# Electron affinity, ionisation energy and minimum direct gap of films that contain hydrogen

This page collects calculated electron affinity, ionisation energy and minimum direct gap for 8 films that contain hydrogen. The calculations used LDA in GPAW 26.7.0. All calculations start from structures relaxed with PBEsol.

```
crystal	crystal structure	film	electron affinity (eV)	ionisation energy (eV)	minimum direct gap (eV)
Ca2HN(11-20)	P-3m1	10.4 Å	1.828	2.777	1.10
KNa2H3S3(100)	–	11 Å, K at the surface	1.334	4.048	2.71
Na2HCl(11-20)	–	7 Å, Cl at the surface	1.780	4.992	3.24
NaHS(100)	–	11 Å, Na at the surface	2.409	5.174	2.76
Na4H2BrCl(11-20)	–	7 Å, Br at the surface	2.033	5.212	3.24
Na2LiH3S3(100)	–	11 Å, Li at the surface	3.134	5.912	2.78
Mg3H2Cl4(100)	I4/mmm	14.6 Å	3.815	7.488	3.67
GaHO2(010)	Pnma	6.0 Å	4.840	7.728	2.89
```

The highest ionisation energy in the table belongs to GaHO2(010), at 7.728 eV. The lowest belongs to Ca2HN(11-20), at 2.777 eV. Where the ionisation energy is higher, the electron affinity is usually larger too. KNa2H3S3(100) breaks the pattern when set beside Ca2HN(11-20). Its ionisation energy is higher (4.048 eV against 2.777 eV). Its electron affinity, however, is smaller (1.334 eV against 1.828 eV).